For 7 point defects in crystals that contain aluminium, the maximum shift of a host atom, maximum gap near the Fermi level and defect formation energy were calculated with r2SCAN+D3(BJ) using the unnamed plane-wave code and are given below.

```
crystal	crystal structure	defect	max. shift of a host atom (Å)	max. gap near the Fermi level (eV)	defect formation energy (eV)
AlB2PN2	Cm	Al vacancy, cell of 35 atoms	0.29	0.4	6.10
Al3B2AsP4	R3m	B-on-Al antisite (site 3 of 3), cell of 40 atoms	0.28	0.5	0.80
NaLiAl2Se4	C222_1	Al vacancy (site 1 of 2), cell of 31 atoms	1.61	1.5	5.12
AlGa2Te3	C2/m	O interstitial, cell of 37 atoms	0.49	1.6	-3.54
Al4SnO8	C2/m	Al vacancy (4-fold site), cell of 38 atoms	0.25	3.3	13.11
Al2GaN3	Cmc2_1	Al-on-Ga antisite, cell of 48 atoms	0.05	4.1	-1.96
AlGaO3	C2/m	Al-on-Ga antisite, cell of 30 atoms	0.07	4.4	-3.02
```

A larger maximum shift of a host atom is in general accompanied by a smaller maximum gap near the Fermi level. The tendency is not followed by the Al vacancy in NaLiAl2Se4 and the Al vacancy in AlB2PN2. Although the maximum shift of a host atom of the Al vacancy in NaLiAl2Se4 is larger (1.61 Å against 0.29 Å), its maximum gap near the Fermi level is larger than that of the Al vacancy in AlB2PN2 (1.5 eV against 0.4 eV). With 1.61 Å, the maximum shift of a host atom of the Al vacancy in NaLiAl2Se4 is the largest in the table. That of the Al-on-Ga antisite in Al2GaN3, 0.05 Å, is the smallest. All defects are taken as neutral. Their energies are given for atoms exchanged with the pure elements.